Calculated values of maximum gap near the Fermi level, change in volume per atom and maximum atomic spin moment across cadmium-doped crystals

We report the maximum gap near the Fermi level, change in volume per atom and maximum atomic spin moment of 6 cadmium-doped crystals. Every value results from a calculation with PBEsol in the unnamed code.

| crystal | crystal structure | defect | max. gap near the Fermi level (eV) | change in volume (%) | max. spin moment of an atom (μB) |
|---|---|---|---|---|---|
| La2O3 | P-3m1 | Cd-doped, cell of 45 atoms | 3.53 | -0.143 | 0.134 |
| GaInF6 | R-3 | Cd-doped, cell of 32 atoms | 4.13 | 0.075 | 0.165 |
| LiAuF6 | R-3 | Cd-doped, cell of 32 atoms | 1.39 | 0.212 | 0.391 |
| ScGaIn2O6 | R3 | Cd-doped, cell of 40 atoms | 1.98 | 2.410 | 0.107 |
| TiAl2O5 | Cmcm | Cd-doped, cell of 48 atoms | 2.62 | 3.168 | 0.180 |
| NaLi4F5 | I4/mmm | Cd-doped, cell of 50 atoms | 4.91 | 6.150 | 0.135 |

In this set, the change in volume per atom does not follow the maximum gap near the Fermi level in any evident way. The table spans change in volume per atom values between -0.143 %, for Cd-doped La2O3, and 6.150 %, for Cd-doped NaLi4F5.